The bulk modulus, volume per atom and Young's modulus of 19 crystals of space group Cm are listed in the table below. All values were calculated at the SevenNet-l3i5 level with SevenNet.

```
crystal       bulk modulus (GPa)  volume per atom (Å³)  Young's modulus (GPa)
MgZnCd4O6                  103.3                15.322                  71.07
Na4SiGeSO5                  46.4                15.757                  55.88
Hg4TeSeS2                   39.6                30.279                  26.96
Mg2Ti3SnO10                150.3                12.151                 164.67
Na6ZnAlSn                   16.8                28.364                  12.11
Al2B2SbAs3                  60.9                19.491                  83.43
AlGaIn4As6                  54.2                27.600                  64.43
Ga2In3Sb3As2                42.1                30.972                  45.76
Zn4Te2SeS                   53.2                25.549                  53.89
AlGaIn4As5P                 54.5                27.050                  67.20
Mg2Zn3CdO6                 116.8                13.052                  98.82
Ta3Nb4VN8                  304.6                10.838                 415.89
AlB5P6                     166.3                12.673                 218.38
LuAlGa2O6                  140.8                11.785                 166.19
Al6PN5                     165.6                11.853                 204.86
Sc2AlGaN4                  201.9                10.487                 270.66
MgHfO3                     164.1                10.956                 153.16
Mg4Zn3O7                   157.6                 9.879                 204.13
YScGa4N6                   149.8                13.116                 155.57
```

Crystals with a higher Young's modulus tend to have a higher bulk modulus as well. Contrary to this tendency, LuAlGa2O6 has a higher Young's modulus than MgHfO3 (166.19 GPa against 153.16 GPa), while its bulk modulus is lower (140.8 GPa against 164.1 GPa).